Computed electron affinity and band gap for films with (001) faces

For 13 films with (001) faces I calculated electron affinity and band gap with PBEsol. The runs were done in VASP, and the results are in the table. Structures were not relaxed at this level but taken from a PBE relaxation.

<table>
<tr><th>crystal</th><th>crystal structure</th><th>film</th><th>electron affinity (eV)</th><th>band gap (eV)</th></tr>
<tr><td>HfSnO4(001)</td><td>P2_1/c</td><td>5.4 Å</td><td>4.598</td><td>2.294</td></tr>
<tr><td>Ge(001)</td><td>P4_32_12</td><td>3.6 Å, H-capped</td><td>3.054</td><td>2.666</td></tr>
<tr><td>ScAlO3(001)</td><td>C2/m</td><td>19.2 Å</td><td>2.294</td><td>3.818</td></tr>
<tr><td>SiGeO4(001)</td><td>P2_1/c</td><td>7.0 Å</td><td>4.375</td><td>2.877</td></tr>
<tr><td>ScNbO4(001)</td><td>I4_1/a</td><td>10.6 Å</td><td>4.388</td><td>3.261</td></tr>
<tr><td>NaBiO2(001)</td><td>C2/c</td><td>7.2 Å</td><td>3.148</td><td>1.285</td></tr>
<tr><td>YN(001)</td><td>rock salt</td><td>9.8 Å</td><td>3.049</td><td>0.202</td></tr>
<tr><td>HfO2(001)</td><td>rutile</td><td>8.1 Å</td><td>2.084</td><td>3.188</td></tr>
<tr><td>NaMgAs(001)</td><td>P4/nmm</td><td>14.4 Å</td><td>2.063</td><td>0.969</td></tr>
<tr><td>PbS(001)</td><td>rock salt</td><td>9.0 Å</td><td>3.639</td><td>0.942</td></tr>
<tr><td>Mg2ZnO3(001)</td><td>Immm</td><td>4.5 Å</td><td>3.592</td><td>0.371</td></tr>
<tr><td>TiO2(001)</td><td>I4_1/amd</td><td>12.1 Å</td><td>4.892</td><td>1.364</td></tr>
<tr><td>BiF3(001)</td><td>Pnma</td><td>7.6 Å</td><td>3.372</td><td>4.360</td></tr>
</table>

Electron affinity ranges from 2.063 eV for NaMgAs(001) to 4.892 eV for TiO2(001). Band gap and electron affinity show no clear relation in this table.